### Computed surface energy and mean nearest-neighbour distance of films that contain palladium

Here you will find calculated values of the surface energy and mean nearest-neighbour distance for 16 films that contain palladium. The calculations were done with PET-OMat-S in UPET 0.3.1.

```
crystal        crystal structure    film  surface energy (J/m²)  mean nearest-neighbour distance (Å)
Au4Pd(001)                  C2/m   6.0 Å                  0.875                                2.792
HfPd2(110)                I4/mmm  12.1 Å                  1.438                                2.748
AuPd(11-20)              WC type   7.0 Å                  1.209                                2.741
Ti2Pd(100)                I4/mmm   6.2 Å                  1.915                                2.673
Fe2PdPt(110)              P4/mmm   7.7 Å                  2.008                                2.638
LiPd(11-20)              WC type   8.2 Å                  1.096                                2.605
FePd3(100)                  Pmmn   4.4 Å                  1.412                                2.588
GaPd2(010)                  Pnma   6.2 Å                  1.316                                2.552
Al2Pd3(110)               I4/mmm   8.7 Å                  1.201                                2.530
NiPd(11-20)                 R-3m   8.1 Å                  1.735                                2.522
PdPtGe2(010)              P2_1/m   3.6 Å                  0.679                                2.514
Co4Pd3(100)                 C2/m  10.4 Å                  1.910                                2.493
CoPd(11-20)              WC type   8.0 Å                  1.693                                2.483
PdSbS(001)                 P2_13   6.3 Å                  0.409                                2.463
CoNiPd(11-20)               P3m1   7.8 Å                  1.846                                2.436
NiPdSiGe(001)               P2_1  11.1 Å                  0.825                                2.390
```

Of all crystals in the table, Au4Pd(001) has the largest mean nearest-neighbour distance (2.792 Å) and NiPdSiGe(001) the smallest (2.390 Å). There is no clear connection between the surface energy and the mean nearest-neighbour distance among these crystals.